# Computed degree of spin polarisation near the Fermi level, density of states near the Fermi level and net spin moment per atom of crystals that contain palladium

For 15 crystals that contain palladium, we calculated degree of spin polarisation near the Fermi level, density of states near the Fermi level and net spin moment per atom with revTPSS as implemented in VASP, and the results are collected below. The crystal structures had been relaxed beforehand, using PBEsol.

```
crystal,degree of spin polarisation (%),DOS within 0.2 eV of the Fermi level (states/eV per atom),net moment per atom (μB)
Fe2NiPd (P4/mmm),49.35,0.6,1.647
FeCo2Pd2 (R3m),62.11,0.9,1.368
MnFeNi3Pd3 (P-4m2),41.00,0.6,1.242
MnFeNi3Pd3 (P2/m),47.89,0.6,1.214
Co2NiPd (Cmmm),69.65,0.9,1.158
FeNiPd2 (P2/m),68.25,0.9,1.106
FeCoNi3Pd3 (P-4m2),70.02,1.0,1.022
MnNiPdGe (F-43m),15.82,0.5,1.016
CoNiPd (I4mm),76.78,1.1,0.973
Ni3Pd (Pmmm),78.16,1.5,0.590
Ni3Pd (Cmmm),77.69,1.4,0.589
NiPd (R-3m),73.40,1.3,0.505
TiCu2Pd (P4/mmm),29.00,1.2,0.333
VNi2Pd3SiGe2 (Pm),19.36,0.6,0.178
VPd3 (I4/mmm),29.38,0.8,0.129
```

- The degree of spin polarisation near the Fermi level and the density of states near the Fermi level tend to go up together: where the degree of spin polarisation near the Fermi level is higher, the density of states near the Fermi level is mostly higher as well.
- Look at Fe2NiPd and TiCu2Pd to see that the rule is not strict: Fe2NiPd has a higher degree of spin polarisation near the Fermi level (49.35 % against 29.00 %), but a lower density of states near the Fermi level (0.6 states/eV per atom against 1.2 states/eV per atom).
- The same thing happens with MnFeNi3Pd3 (P2/m) and VPd3. Here MnFeNi3Pd3 (P2/m) has the higher degree of spin polarisation near the Fermi level, 47.89 % against 29.38 %, yet its density of states near the Fermi level is lower: 0.6 states/eV per atom for MnFeNi3Pd3 (P2/m) and 0.8 states/eV per atom for VPd3.
- A mean density of states near the Fermi level of 0.6 states/eV per atom holds for the 3 crystals that contain manganese, while the rest average 1.0 states/eV per atom.
- Looking at the density of states near the Fermi level, Ni3Pd (Pmmm) sits at the top with 1.5 states/eV per atom, while MnNiPdGe is at the bottom with 0.5 states/eV per atom.